Calculated degree of spin polarisation near the Fermi level, formation energy and mean nearest-neighbour distance for crystals that contain titanium

The table holds calculated degree of spin polarisation near the Fermi level, formation energy and mean nearest-neighbour distance. It covers 6 crystals that contain titanium. The calculations used PBEsol in Quantum ESPRESSO 7.5. These calculations do not show whether all of these crystals can be made. Some exist only on paper.

```
crystal    structure  degree of spin polarisation (%)  formation energy (eV/atom)  mean nearest-neighbour distance (Å)
TiAl3O6           R3                              100                      -2.983                                1.881
ScTiCu2         Pmm2                               25                      -0.139                                2.617
TiFeO3          Cmcm                               99                      -2.173                                1.992
TiVCN           P3m1                               15                      -0.816                                2.091
La2TiFeO6      Fm-3m                               99                      -2.910                                2.097
KTiPBr           R3m                               90                      -0.940                                2.705
```

The formation energy and the degree of spin polarisation near the Fermi level tend to move in opposite directions. A higher formation energy usually comes with a lower degree of spin polarisation near the Fermi level. Not every pair fits. For ScTiCu2 the formation energy is -0.139 eV/atom and the degree of spin polarisation near the Fermi level is 25 %. For TiVCN they are -0.816 eV/atom and 15 %. The degree of spin polarisation near the Fermi level of ScTiCu2 is higher, although its formation energy is higher. Of all entries, ScTiCu2 has the highest formation energy: -0.139 eV/atom. At the other end is TiAl3O6, with -2.983 eV/atom.